The table below lists the band gap and mean nearest-neighbour distance of 7 sheets that contain zinc, all calculated with r2SCAN in GPAW.

| crystal | band gap (eV) | mean nearest-neighbour distance (Å) |
|---|---|---|
| ZnCl2 | 5.348 | 2.46 |
| ZnGeBr6 | 1.865 | 2.51 |
| Zn2PI | 1.629 | 2.40 |
| Zn2PBr | 0.745 | 2.35 |
| ZnSiTe3 | 0.000 | 2.69 |
| ZnIn2Se4 | 0.000 | 2.54 |
| ZnSiS3 | 0.000 | 2.29 |

In this set of crystals, the band gap does not tell us much about the mean nearest-neighbour distance. The two show no clear connection.